Data: density of states near the Fermi level and work function of 11 films with (110) faces that contain lithium, each value calculated in CP2K with PBE. The crystal structures had been relaxed with PBEsol beforehand.

| crystal | crystal structure | film | DOS within 0.2 eV of the Fermi level (states/eV per atom) | work function (eV) |
|---|---|---|---|---|
| Li2ScAg2(110) | C2/m | 10.4 Å | 0.5 | 2.8 |
| Li3Au(110) | Fm-3m | 13.2 Å | 0.3 | 3.1 |
| Li(110) | bcc | 9.7 Å | 0.5 | 3.2 |
| LiIn(110) | – | 10 Å, Li at the surface | 0.4 | 3.3 |
| LiZn(110) | CsCl type | 12.9 Å | 0.4 | 3.3 |
| LiHf2Cd(110) | – | 9 Å, Li at the surface | 1.0 | 3.4 |
| Li2GaPt(110) | F-43m | 4.2 Å | 0.3 | 3.5 |
| Li2CdAg(110) | F-43m | 9.1 Å | 0.5 | 3.8 |
| Li2GaIr(110) | F-43m | 10.5 Å | 0.3 | 3.9 |
| Li2Hf3Ru5(110) | – | 11 Å, Li at the surface | 0.7 | 3.9 |
| LiAg2Sn(110) | Heusler | 6.9 Å | 0.4 | 4.2 |

Highest value of work function: LiAg2Sn(110), 4.2 eV. Lowest value: Li2ScAg2(110), 2.8 eV. The work function does not follow the density of states near the Fermi level in any evident way in this table.